### Density, formation energy and mean nearest-neighbour distance for a set of crystals that contain tungsten

Given: the density, formation energy and mean nearest-neighbour distance of 14 crystals that contain tungsten, as calculated with r2SCAN in VASP 6.6.1. The mean atomic mass is not a calculated result. It follows from the formula.

<table>
<tr><th>crystal</th><th>density (g/cm³)</th><th>mean atomic mass (u)</th><th>formation energy (eV/atom)</th><th>mean nearest-neighbour distance (Å)</th></tr>
<tr><td>WSnO5 (Pmn2_1)</td><td>6.455</td><td>54.65</td><td>−1.9601</td><td>1.88</td></tr>
<tr><td>TiWO4 (Pc)</td><td>8.109</td><td>49.28</td><td>−2.5654</td><td>2.00</td></tr>
<tr><td>CaW2O6 (P-31m)</td><td>7.128</td><td>55.97</td><td>−2.4116</td><td>2.02</td></tr>
<tr><td>Zr2WMo3N6 (Cm)</td><td>9.459</td><td>61.52</td><td>−0.8550</td><td>2.18</td></tr>
<tr><td>HfTaWC3 (I4mm)</td><td>14.269</td><td>96.55</td><td>−0.5622</td><td>2.22</td></tr>
<tr><td>WP2 (Pa-3)</td><td>7.877</td><td>81.93</td><td>0.3848</td><td>2.33</td></tr>
<tr><td>ZrAlWC (P-3m1)</td><td>8.685</td><td>78.51</td><td>−0.3990</td><td>2.34</td></tr>
<tr><td>ZrW3Si4 (Cmc2_1)</td><td>10.499</td><td>94.39</td><td>−0.1324</td><td>2.51</td></tr>
<tr><td>CdWSe4 (Pnc2)</td><td>7.173</td><td>102.02</td><td>−0.2462</td><td>2.52</td></tr>
<tr><td>W2Si3Ge (Aem2)</td><td>10.494</td><td>87.43</td><td>−0.1769</td><td>2.59</td></tr>
<tr><td>AgRu5WMo (Amm2)</td><td>12.892</td><td>111.63</td><td>0.1475</td><td>2.68</td></tr>
<tr><td>TaW2Mo (C2/c)</td><td>16.389</td><td>161.15</td><td>−0.0771</td><td>2.76</td></tr>
<tr><td>Nb3W (R-3m)</td><td>11.083</td><td>115.64</td><td>−0.0187</td><td>2.82</td></tr>
<tr><td>WMo2Sn6 (C222)</td><td>10.298</td><td>120.89</td><td>0.3403</td><td>2.90</td></tr>
</table>

- At 2.90 Å, the mean nearest-neighbour distance of WMo2Sn6 is the largest. At 1.88 Å, that of WSnO5 is the smallest.
- Crystals with a larger mean nearest-neighbour distance mostly have a higher mean atomic mass.
- Compare ZrAlWC and HfTaWC3: ZrAlWC has the larger mean nearest-neighbour distance (2.34 Å, 2.22 Å), but the lower mean atomic mass (78.51 u, 96.55 u).

Calculations of this kind do not show whether all of these crystals can be made, and some exist only on paper.